Calculations with PBE in SIESTA 5.4.2 give the effective hole mass, effective electron mass and minimum direct gap for the 12 crystals that contain oxygen in the table below. The crystal structures used here had been relaxed beforehand with PBEsol.

| crystal | hole mass (mₑ) | electron mass (mₑ) | minimum direct gap (eV) |
|---|---|---|---|
| Ba2TaAlO6 (Fm-3m) | 1.1 | 0.82 | 3.59 |
| RbLiTaNbO6 (R3m) | 1.5 | 0.80 | 2.52 |
| KHf2BiO6 (I-42m) | 1.5 | 0.46 | 2.42 |
| ZrHfSi2O8 (Amm2) | 1.5 | 0.40 | 3.03 |
| ZrGeO4 (R-3m) | 1.0 | 0.45 | 2.10 |
| LiAg3O2 (Ibam) | 0.5 | 1.39 | 0.84 |
| ScZn2Al3O8 (R-3m) | 1.3 | 0.35 | 3.77 |
| CsLiTaNbO6 (R3m) | 1.7 | 1.05 | 2.74 |
| Hf2GeSnO8 (Cmmm) | 1.8 | 0.33 | 1.83 |
| Ta2ZnCdO7 (Imma) | 1.4 | 0.31 | 2.30 |
| SnSiO4 (P2) | 4.7 | 0.47 | 2.15 |
| LaGa2BiO6 (P-3m1) | 2.3 | 0.53 | 2.67 |

The minimum direct gap is largest for ScZn2Al3O8, at 3.77 eV, and smallest for LiAg3O2, at 0.84 eV. Knowing the minimum direct gap of a crystal in this table tells us little about its effective electron mass.